GPAW was used with PBE for all entries. The table holds Fermi velocity, elastic constant C44 and band gap. It covers 13 crystals of space group Fm-3m.

```
crystal,mean Fermi velocity (×10⁵ m/s),C44 (GPa),band gap (eV)
Mn3Al,1.533,136.1,0.0
TaFe3,3.168,110.1,0.0
Li3Zn,7.390,20.9,0.0
Sr3In,3.750,14.0,0.0
Li3Pb,8.219,31.9,0.0
AlCu3,11.718,100.8,0.0
Ti3Ta,2.654,35.1,0.0
Fe3Sn,3.307,94.2,0.0
GaFe3,2.555,128.6,0.0
Fe3Ge,3.073,129.3,0.0
Li3Ga,8.162,30.4,0.0
AlFe3,2.546,142.3,0.0
Li3In,8.387,27.1,0.0
```

The elastic constant C44 tends to go against the Fermi velocity. Crystals whose Fermi velocity is higher mostly have an elastic constant C44 that is lower. Not every pair fits. AlCu3 has the higher Fermi velocity, 11.718 ×10⁵ m/s compared with 3.750 ×10⁵ m/s for Sr3In. Its elastic constant C44, 100.8 GPa, is higher than the 14.0 GPa of Sr3In. AlFe3 has the highest elastic constant C44 in the table, at 142.3 GPa. Sr3In has the lowest, at 14.0 GPa.